## Calculated volume per atom and formation energy of crystals that contain antimony

We calculated the volume per atom and formation energy of 8 crystals that contain antimony using PBE+D3(BJ) as implemented in CP2K 2026.2, and the results are collected in the following table. The mean atomic mass requires no calculation, as it is fixed by the chemical formula.

| crystal | structure | volume per atom (Å³) | mean atomic mass (u) | formation energy (eV/atom) |
|---|---|---|---|---|
| K5CuSb2 | R-3m | 34.895 | 62.8 | -0.3546 |
| GaBSbAs | Pmm2 | 20.642 | 69.3 | 0.1996 |
| Ga3BSbAs3 | Cm | 21.936 | 70.8 | -0.0144 |
| Ga2BSb3 | P3m1 | 25.361 | 85.9 | 0.1974 |
| Sb2TeS2 | I4/mmm | 25.207 | 87.0 | -0.0880 |
| In3SbP2 | C222_1 | 28.636 | 88.0 | -0.1231 |
| Ga2InSb3 | P3m1 | 31.315 | 103.3 | -0.0880 |
| Bi4Sb4Te3Se3S6 | Pm | 27.346 | 106.8 | -0.2524 |

Across the table, the formation energy generally runs opposite to the volume per atom: where the volume per atom is larger, the formation energy is usually lower. Not all pairs follow the trend. For Ga2InSb3, the volume per atom is larger than for Bi4Sb4Te3Se3S6 (31.315 Å³ against 27.346 Å³), while the formation energy of Ga2InSb3 (-0.0880 eV/atom) is higher than that of Bi4Sb4Te3Se3S6 (-0.2524 eV/atom). While the volume per atom hardly differs between Ga2BSb3 (25.361 Å³) and Sb2TeS2 (25.207 Å³), the formation energy does, being 0.1974 eV/atom for the former and -0.0880 eV/atom for the latter.